This table holds calculated values of distance to the site's neighbours and change in volume per atom for 17 boron-doped crystals. The calculations used GFN1-xTB and were run in tblite.

```
crystal    crystal structure                                                               defect  mean distance to neighbours (Å)  change in volume (%)
SiC                     Imm2  B-doped, +2.25% biaxial strain in the (110) plane, cell of 32 atoms                             2.00                 0.702
Si6GeSn                P-42m                                            B-doped, cell of 32 atoms                             2.12                -3.482
TiN                rock salt                                            B-doped, cell of 32 atoms                             2.12                 1.368
GaAlP2                 P-4m2                                            B-doped, cell of 24 atoms                             2.14                -4.428
Ti8CN3                 P-4m2                                            B-doped, cell of 24 atoms                             2.17                 1.425
SiGe4Sn3               P-43m                                            B-doped, cell of 32 atoms                             2.18                -4.212
Si3Ge5Sn2              I-4m2                                            B-doped, cell of 30 atoms                             2.19                -2.779
Si4Ge7Sn                P3m1                                            B-doped, cell of 36 atoms                             2.20                -3.156
Si2GeSn                 P3m1                                            B-doped, cell of 36 atoms                             2.20                -3.142
Si5Sn                  P-3m1                                            B-doped, cell of 36 atoms                             2.21                -3.070
Si5Ge6Sn                Pmm2                                            B-doped, cell of 24 atoms                             2.22                -3.434
SiGe2                   C2/m                                            B-doped, cell of 24 atoms                             2.22                -4.107
Si2Ge7Sn                 R3m                                            B-doped, cell of 30 atoms                             2.23                -3.270
SiGe6                    R3m                                            B-doped, cell of 42 atoms                             2.24                -2.103
SiGe5                   P3m1                                            B-doped, cell of 24 atoms                             2.24                -3.667
Ge                  P6_3/mmc                                            B-doped, cell of 32 atoms                             2.25                -3.211
InMo6Se8                 R-3                                            B-doped, cell of 30 atoms                             2.25                -1.484
```

Among the 11 crystals that contain germanium, the distance to the site's neighbours averages 2.21 Å. Outside this group the average is 2.15 Å. In these data, the distance to the site's neighbours does not follow the change in volume per atom in any clear way.